Band gaps across crystals that contain sulfur

For 19 crystals that contain sulfur, the band gaps given here were computed with SCAN, using GPAW. Before these calculations, each structure was relaxed with PBEsol. Mean atomic masses are listed for reference. They follow from the formulas rather than from the calculations.

| crystal | structure | band gap (eV) | mean atomic mass (u) |
|---|---|---|---|
| Cu2ZnSnS4 | Pmn2_1 | 0.320 | 55 |
| Ni2SeS | P-6m2 | 0.000 | 57 |
| Fe2CS | Pmc2_1 | 0.000 | 39 |
| LiAlS2 | Pmmm | 0.947 | 25 |
| Mg2SeS | R3m | 3.388 | 40 |
| Pb2SeS | R-3m | 0.470 | 131 |
| GaCuSO | P3m1 | 0.000 | 45 |
| Ge3SeS2 | P-3m1 | 0.000 | 60 |
| MgPb2SeS2 | P-3m1 | 0.503 | 97 |
| Bi3Se2S | P-3m1 | 0.000 | 136 |
| AlAgS2 | I-42d | 2.405 | 50 |
| ZnCu2PbS4 | Pmn2_1 | 0.000 | 66 |
| LiInS2 | P3m1 | 1.087 | 46 |
| ScS | rock salt | 0.000 | 39 |
| Mg3ZnSe2S2 | P4/mmm | 0.000 | 45 |
| Zn2SeS | R3m | 2.014 | 60 |
| MgS3 | P-42_1m | 2.228 | 30 |
| ZrS2 | P4_2/nmc | 1.139 | 52 |
| AlAgSeS | I2_12_12_1 | 2.041 | 61 |

A near match in mean atomic mass (60 u for Ge3SeS2, 61 u for AlAgSeS) does not carry over to the band gap, which is 0.000 eV for Ge3SeS2 and 2.041 eV for AlAgSeS. No consistent pattern links the band gap to the mean atomic mass among these crystals. Taking only the 3 crystals that contain aluminium, the band gap averages 1.798 eV, whereas the others average 0.697 eV.